**Table of density of states near the Fermi level and Fermi velocity for crystals of two elements**

The table lists the density of states near the Fermi level and Fermi velocity of 14 crystals of two elements, calculated with PBE in SIESTA. Before these calculations, the structures had been relaxed using PBEsol. Unlike the other columns, the mean atomic mass derives from the formula rather than from the calculations.

| crystal | structure | DOS within 0.2 eV of the Fermi level (states/eV per atom) | mean atomic mass (u) | mean Fermi velocity (×10⁵ m/s) |
|---|---|---|---|---|
| In2Ag | CdI2 type | 0.31 | 112.50 | 11.0 |
| LuAu | CsCl type | 0.47 | 185.97 | 7.2 |
| Cu3Pt | Imm2 | 0.39 | 96.43 | 6.5 |
| In2Ni | CdI2 type | 0.62 | 96.11 | 5.8 |
| Al3Rh | P-6m2 | 0.49 | 45.96 | 5.3 |
| HfTa | R-3m | 1.33 | 179.72 | 5.1 |
| IrMo | P-3m1 | 0.80 | 144.09 | 4.9 |
| ZrCd | P4/nmm | 0.70 | 101.82 | 3.8 |
| FeCo3 | Cmmm | 0.99 | 58.16 | 3.1 |
| MnFe2 | Fmmm | 1.09 | 55.54 | 3.1 |
| CuRh | WC type | 1.38 | 83.23 | 2.8 |
| MnFe2 | P-3m1 | 1.20 | 55.54 | 2.8 |
| VPt3 | Cu3Au type | 1.07 | 159.05 | 2.7 |
| TiCo3 | Cu3Au type | 1.27 | 56.17 | 2.3 |

Among the crystals listed, CuRh has the highest density of states near the Fermi level, at 1.38 states/eV per atom, and In2Ag the lowest density of states near the Fermi level, at 0.31 states/eV per atom. In most pairs of crystals, the one whose Fermi velocity is higher has the lower density of states near the Fermi level. Take HfTa and VPt3. The Fermi velocity of HfTa is higher, 5.1 ×10⁵ m/s against 2.7 ×10⁵ m/s, but its density of states near the Fermi level, 1.33 states/eV per atom, is higher than that of VPt3, 1.07 states/eV per atom.